For 16 films that contain tin, we calculated the surface energy and band gap. The calculations used LDA and were carried out in CP2K.

<table>
<tr><th>crystal</th><th>crystal structure</th><th>film</th><th>surface energy (J/m²)</th><th>band gap (eV)</th></tr>
<tr><td>CaSnO3(10-11)</td><td>R-3</td><td>4.5 Å</td><td>1.135</td><td>2.527</td></tr>
<tr><td>Si5SnC6(10-10)</td><td>P31m</td><td>9.5 Å</td><td>2.833</td><td>1.715</td></tr>
<tr><td>SnS(010)</td><td>Pnma</td><td>4.0 Å</td><td>0.457</td><td>1.046</td></tr>
<tr><td>TiSnS4(110)</td><td>Imma</td><td>7.5 Å</td><td>0.477</td><td>0.538</td></tr>
<tr><td>SnSiO4(100)</td><td>Pmn2_1</td><td>8.9 Å</td><td>1.725</td><td>0.514</td></tr>
<tr><td>SnSO(001)</td><td>P2_13</td><td>5.7 Å</td><td>0.536</td><td>0.417</td></tr>
<tr><td>SnSe(110)</td><td>rock salt</td><td>12.6 Å</td><td>0.425</td><td>0.302</td></tr>
<tr><td>Ge2SnN4(010)</td><td>P2_1/m</td><td>8.0 Å</td><td>2.089</td><td>0.265</td></tr>
<tr><td>CuAg2Sn(100)</td><td>Pmn2_1</td><td>9.2 Å</td><td>0.920</td><td>0.000</td></tr>
<tr><td>Si2Sn(110)</td><td>I4_1/amd</td><td>7.0 Å</td><td>1.131</td><td>0.000</td></tr>
<tr><td>Ni3Sn(0001)</td><td>P6_3/mmc</td><td>8.4 Å</td><td>1.842</td><td>0.000</td></tr>
<tr><td>Ni3Sn2Sb2(001)</td><td>C2/m</td><td>15.3 Å</td><td>0.949</td><td>0.000</td></tr>
<tr><td>Sc2Ni2Sn(100)</td><td>P4/mbm</td><td>3.5 Å</td><td>1.790</td><td>0.000</td></tr>
<tr><td>Cu3Sn(0001)</td><td>P6_3/mmc</td><td>8.4 Å</td><td>1.179</td><td>0.000</td></tr>
<tr><td>NiSn(010)</td><td>Pnma</td><td>9.5 Å</td><td>1.563</td><td>0.000</td></tr>
<tr><td>CdSnTe2(11-20)</td><td>R-3m</td><td>8.7 Å</td><td>0.384</td><td>0.000</td></tr>
</table>

At the top of the surface energy scale sits Si5SnC6(10-10), with 2.833 J/m². At the bottom sits CdSnTe2(11-20), with 0.384 J/m². In this table, the band gap and the surface energy show no clear relation. The 3 crystals that contain sulfur have a mean surface energy of 0.490 J/m². The others average 1.382 J/m².